**Calculated density, effective hole mass and band gap for crystals of four elements**

This table collects calculated density, effective hole mass and band gap for 9 crystals of four elements, obtained with AM05+U in VASP.

| crystal | structure | density (g/cm³) | hole mass (mₑ) | band gap (eV) |
|---|---|---|---|---|
| Zn2Hg2SeS3 | P3m1 | 6.4 | 0.192 | 0.40 |
| GaCuSeS | Cc | 5.1 | 0.303 | 1.17 |
| Zn3HgSe2S2 | P3m1 | 5.8 | 0.335 | 0.94 |
| Zn3CdSe2S2 | P3m1 | 5.0 | 0.344 | 1.59 |
| Zn2Cd2SeS3 | P3m1 | 4.9 | 0.397 | 1.44 |
| Mg2Zn2SeS3 | P3m1 | 3.4 | 0.477 | 2.26 |
| Al2CuAgS4 | I-42m | 3.8 | 0.553 | 1.62 |
| Zn2Pb2SeS3 | P3m1 | 5.7 | 0.737 | 0.70 |
| ScGaCu2O4 | P-3m1 | 5.4 | 3.024 | 1.35 |

The band gap and the density tend to move in opposite directions: a larger band gap usually goes with a lower density. Zn3HgSe2S2 goes against this tendency: its band gap is larger than that of Zn2Pb2SeS3 (0.94 eV against 0.70 eV), yet its density is higher (5.8 g/cm³ against 5.7 g/cm³). Among these crystals, the density is highest for Zn2Hg2SeS3 (6.4 g/cm³) and lowest for Mg2Zn2SeS3 (3.4 g/cm³).